Calculated ionisation energy and band gap for films that contain gallium

Using PBEsol in GPAW, we calculated the ionisation energy and band gap of 11 films that contain gallium, which the table below summarizes.

| crystal | crystal structure | film | ionisation energy (eV) | band gap (eV) |
|---|---|---|---|---|
| Ga4InAs5(100) | I-4 | 13.7 Å | 5.0 | 0.720 |
| AlGa2Sb3(110) | C222_1 | 11.6 Å | 4.6 | 0.528 |
| Cs2Ga2Br3Cl3(110) | Fmm2 | 7.5 Å | 5.7 | 2.563 |
| GaIn3As4(010) | Cm | 4.2 Å | 5.2 | 1.526 |
| GaInSbAs(11-20) | R3m | 6.5 Å | 4.8 | 0.166 |
| GaP(11-20) | wurtzite | 9.6 Å | 5.5 | 1.585 |
| GaInBi2(11-20) | P3m1 | 4.6 Å | 4.6 | 1.086 |
| AlGa2BAs4(11-20) | P3m1 | 9.6 Å | 5.0 | 0.843 |
| GaBAs2(11-20) | R3m | 7.4 Å | 5.0 | 0.603 |
| Al3GaS6(010) | Cm | 7.2 Å | 5.9 | 1.462 |
| AlGaInSb3(010) | Cm | 19.9 Å | 4.6 | 0.558 |

Where the band gap is larger, the ionisation energy is usually higher too. GaInBi2(11-20) departs from this trend. Its band gap is larger than that of GaBAs2(11-20) (1.086 eV against 0.603 eV), yet its ionisation energy is lower (4.6 eV against 5.0 eV).